**Crystals of space group P3m1: calculated bulk modulus and elastic constant C13**

The table below lists the bulk modulus and elastic constant C13 of 13 crystals of space group P3m1, calculated at the MACE-MPA-0+D3(BJ) level with MACE 0.3.16.

```
crystal      bulk modulus (GPa)  C13 (GPa)
Zn2PI                      39.5      13.61
Bi2TeSe                    42.9      33.73
AlGa2As3                   79.2      45.24
Al2SeS                     28.1       7.78
BiSbTe2                    40.2      32.36
MgZn4Cd3O8                111.7      88.53
Sn2Se3S                    30.6       8.56
Si5SnC6                   206.9      82.96
Ga3In5S8                   26.1       0.82
BiPTe2                     43.7      36.00
Al8Te3Se3S2                28.8      17.22
BiAsTe2                    46.5      37.89
AlGa2Sb3                   56.9      31.75
```

The bulk modulus ranges from 26.1 GPa for Ga3In5S8 to 206.9 GPa for Si5SnC6. In general, a higher elastic constant C13 goes along with a higher bulk modulus in this set. This trend does not hold for every pair, however. Of Bi2TeSe and AlGa2Sb3, Bi2TeSe has the higher elastic constant C13 (33.73 GPa against 31.75 GPa), yet its bulk modulus (42.9 GPa) is lower than that of AlGa2Sb3 (56.9 GPa). A mean bulk modulus of 28.4 GPa is found for the 4 crystals that contain sulfur, against 74.2 GPa for the remaining crystals. Replacing one element by its heavier group neighbour does not change the bulk modulus in a consistent direction along the series BiPTe2 43.7 GPa, BiAsTe2 46.5 GPa, BiSbTe2 40.2 GPa.